Results for crystals of space group Cmmm: density, Fermi velocity and formation energy

Calculations with r2SCAN in the unnamed plane-wave code provide the density, Fermi velocity and formation energy of 7 crystals of space group Cmmm, which are set out in the table below. Unlike the other columns, the mean atomic mass is not calculated but simply follows from the formula of each crystal.

| crystal | density (g/cm³) | mean atomic mass (u) | mean Fermi velocity (×10⁵ m/s) | formation energy (eV/atom) |
|---|---|---|---|---|
| Nb3Au | 11.15 | 118.92 | 4.65 | −0.12 |
| HfMo2N | 10.99 | 96.10 | 3.72 | −0.49 |
| CuRuMo2 | 10.51 | 89.13 | 4.79 | 0.16 |
| Nb3Ag | 9.04 | 96.65 | 4.61 | 0.07 |
| Nb3Cu | 8.62 | 85.57 | 4.36 | 0.03 |
| Mo2SiGe | 8.18 | 73.15 | 5.62 | 0.13 |
| Ge3Sn | 6.50 | 84.15 | 10.81 | 0.32 |

Of all the crystals listed, Ge3Sn shows the highest Fermi velocity (10.81 ×10⁵ m/s), while the lowest Fermi velocity belongs to HfMo2N (3.72 ×10⁵ m/s). There is a general tendency for the formation energy to increase along with the Fermi velocity: a higher Fermi velocity usually goes together with a higher formation energy. An exception can be seen in Nb3Au compared with Nb3Ag, since Nb3Au has a higher Fermi velocity (4.65 ×10⁵ m/s as opposed to 4.61 ×10⁵ m/s) but a lower formation energy (−0.12 eV/atom as opposed to 0.07 eV/atom). Each step down the group in the series Nb3Cu 4.36 ×10⁵ m/s, Nb3Ag 4.61 ×10⁵ m/s, Nb3Au 4.65 ×10⁵ m/s brings an increase in the Fermi velocity.